# On the band gap and mean nearest-neighbour distance of single layers

Using the unnamed code with PBE+D3(BJ), we computed band gap and mean nearest-neighbour distance for 7 single layers. The values follow.

\begin{tabular}{lrr}
\hline
crystal & band gap (eV) & mean nearest-neighbour distance (Å) \\
\hline
TaSn2SeS5 & 0.0 & 2.495 \\
GaInTeS & 1.6 & 2.601 \\
Hf3Se2S4 & 0.8 & 2.566 \\
TaNbWSe4S2 & 0.3 & 2.492 \\
Sb4Te2SeS3 & 0.7 & 2.779 \\
Ta3VSe8 & 0.0 & 2.541 \\
Sb4Te4SeS & 0.8 & 2.831 \\
\hline
\end{tabular}

Where the mean nearest-neighbour distance is larger, the band gap is usually larger too. This does not hold for Sb4Te2SeS3 and Hf3Se2S4. Although Sb4Te2SeS3 has the larger mean nearest-neighbour distance (2.779 Å against 2.566 Å), its band gap of 0.7 eV is smaller than the 0.8 eV of Hf3Se2S4. The 3 crystals that contain tantalum have a mean band gap of 0.1 eV, the others one of 1.0 eV.